The following table holds 8 crystals of space group Cm together with their Young's modulus, bulk modulus and mean nearest-neighbour distance, all calculated by me with PBE in VASP.

```json
[
  {"crystal": "YAlGaN3", "Young's modulus (GPa)": 175, "bulk modulus (GPa)": 154.85, "mean nearest-neighbour distance (Å)": 1.98},
  {"crystal": "InP2N3", "Young's modulus (GPa)": 101, "bulk modulus (GPa)": 98.99, "mean nearest-neighbour distance (Å)": 1.76},
  {"crystal": "Al3Ga2InP6", "Young's modulus (GPa)": 113, "bulk modulus (GPa)": 76.44, "mean nearest-neighbour distance (Å)": 2.39},
  {"crystal": "Al3GaIn2P6", "Young's modulus (GPa)": 105, "bulk modulus (GPa)": 73.13, "mean nearest-neighbour distance (Å)": 2.41},
  {"crystal": "Al3GaSbAs2P", "Young's modulus (GPa)": 95, "bulk modulus (GPa)": 63.31, "mean nearest-neighbour distance (Å)": 2.47},
  {"crystal": "Al2Ga2SbAs2P", "Young's modulus (GPa)": 95, "bulk modulus (GPa)": 61.34, "mean nearest-neighbour distance (Å)": 2.46},
  {"crystal": "Zn3CdTe2SeS", "Young's modulus (GPa)": 56, "bulk modulus (GPa)": 48.30, "mean nearest-neighbour distance (Å)": 2.51},
  {"crystal": "AlGa2InSb4", "Young's modulus (GPa)": 63, "bulk modulus (GPa)": 42.96, "mean nearest-neighbour distance (Å)": 2.71}
]
```

In this table YAlGaN3 has the highest Young's modulus, 175 GPa, and Zn3CdTe2SeS the lowest, 56 GPa. In most cases, the crystal with the higher Young's modulus also has the higher bulk modulus. One counterexample is Al3Ga2InP6 compared with InP2N3. Its Young's modulus is higher (113 GPa versus 101 GPa), while its bulk modulus is lower (76.44 GPa versus 98.99 GPa).